This table collects calculated values of formation energy and mean nearest-neighbour distance for 7 crystals that contain tungsten. The calculations used PBE as implemented in VASP 6.6.1. The mean atomic mass in the table comes from the chemical formula, not from the calculations.

\begin{tabular}{lrrr}
\hline
crystal & formation energy (eV/atom) & mean atomic mass (u) & mean nearest-neighbour distance (Å) \\
\hline
ZrHfTi3W3Si8 (Pmm2) & -0.312 & 74.34 & 2.62 \\
CrWSi2Ge2 (Amm2) & -0.085 & 72.88 & 2.59 \\
WB2 (P6\_3/mmc) & -0.336 & 68.49 & 1.94 \\
TiWCN (P3) & -0.553 & 64.43 & 2.04 \\
V2CrWN2 (P4mm) & -0.683 & 60.96 & 2.02 \\
WMo3O8 (Cmmm) & -1.916 & 49.97 & 1.99 \\
CrWB4 (P-6m2) & -0.367 & 46.51 & 1.90 \\
\hline
\end{tabular}

Of all crystals in the table, CrWSi2Ge2 has the highest formation energy, at −0.085 eV/atom. The lowest formation energy belongs to WMo3O8, at −1.916 eV/atom. The mean atomic mass broadly follows the formation energy. One exception is CrWB4. Its formation energy of −0.367 eV/atom exceeds the −0.683 eV/atom of V2CrWN2, but its mean atomic mass (46.51 u) is lower than that of V2CrWN2 (60.96 u).